## Table of estimated Vickers hardness and bulk modulus for crystals of space group Pmm2

Below are 15 crystals of space group Pmm2. The estimated Vickers hardness and bulk modulus in the table come from GFN1-xTB calculations run in tblite 0.8.0. The mean atomic mass column needs no calculation, since it is fixed by the formula. These results do not establish that all the crystals can be made, and some of them have only been described on paper.

| crystal | estimated Vickers hardness (GPa) | bulk modulus (GPa) | mean atomic mass (u) |
|---|---|---|---|
| B4PN3 | 37.8 | 293 | 14.5 |
| B3AsP2 | 20.0 | 159 | 28.2 |
| Al3BAsP3 | 5.7 | 85 | 32.4 |
| B4SbAsP2 | 17.5 | 147 | 37.7 |
| Al3BAs2P2 | 5.8 | 84 | 37.9 |
| Al3Ga3AsP5 | 5.1 | 60 | 43.3 |
| Al5GaAs3P3 | 5.0 | 68 | 43.5 |
| Al4As3P | 4.6 | 69 | 45.5 |
| Al8As7P | 4.3 | 68 | 48.2 |
| Al4GaInAs4P2 | 4.2 | 65 | 54.5 |
| AlGaIn2P4 | 4.5 | 72 | 56.3 |
| Al3Ga3As5N | 4.3 | 66 | 56.6 |
| AlGa5As4P2 | 4.2 | 52 | 61.4 |
| GaInAsP | 3.8 | 65 | 72.6 |
| Ga4SbAs3 | 4.1 | 56 | 78.2 |

There is a tendency for the bulk modulus to be higher where the estimated Vickers hardness is higher. Compare Al3Ga3AsP5 with Al8As7P: at 5.1 GPa against 4.3 GPa, the estimated Vickers hardness of Al3Ga3AsP5 is higher, while its bulk modulus of 60 GPa is lower than the 68 GPa of Al8As7P. Of all entries, B4PN3 has the highest bulk modulus (293 GPa), while the bulk modulus of AlGa5As4P2 is lowest (52 GPa). Split the table into the 5 crystals that contain boron and the others: the mean bulk modulus is 154 GPa for the first group and 64 GPa for the second.